## Calculated bulk modulus and elastic constant C13 for a set of crystals that contain aluminium

Here we give the bulk modulus and elastic constant C13 for 11 crystals that contain aluminium. These are calculated values, obtained with PET-OMat-S in UPET.

| crystal | structure | bulk modulus (GPa) | C13 (GPa) |
|---|---|---|---|
| Al3CoPtRh | P4mm | 178.1 | 163.7 |
| MnAlNiPd | P4mm | 143.0 | 136.0 |
| Ti2AlN3 | P-3m1 | 260.0 | 130.1 |
| Al2GaPt2 | P3m1 | 144.6 | 103.1 |
| Al5RhMo2 | P4/mmm | 153.7 | 100.4 |
| Mn4AlInC2 | P-6m2 | 154.4 | 95.9 |
| TiAl5Rh | P4/mmm | 116.5 | 77.5 |
| Al5Co3Rh2 | P-6m2 | 107.1 | 64.5 |
| AlGa4P5 | I-4 | 76.3 | 53.1 |
| Al2Ga3In3As8 | P3m1 | 55.4 | 27.3 |
| AlGa2Sb3 | P3m1 | 46.9 | 22.3 |

In this set, a higher elastic constant C13 generally comes with a higher bulk modulus, although the relation is not strict. MnAlNiPd goes against the trend when set beside Mn4AlInC2. Its elastic constant C13 is higher, 136.0 GPa against 95.9 GPa, while its bulk modulus is lower, 143.0 GPa against 154.4 GPa. AlGa2Sb3 and Ti2AlN3 mark the lower and upper limits of the bulk modulus, with 46.9 GPa and 260.0 GPa respectively. Mean bulk modulus: 80.8 GPa for the 4 crystals that contain gallium, 159.0 GPa for all others.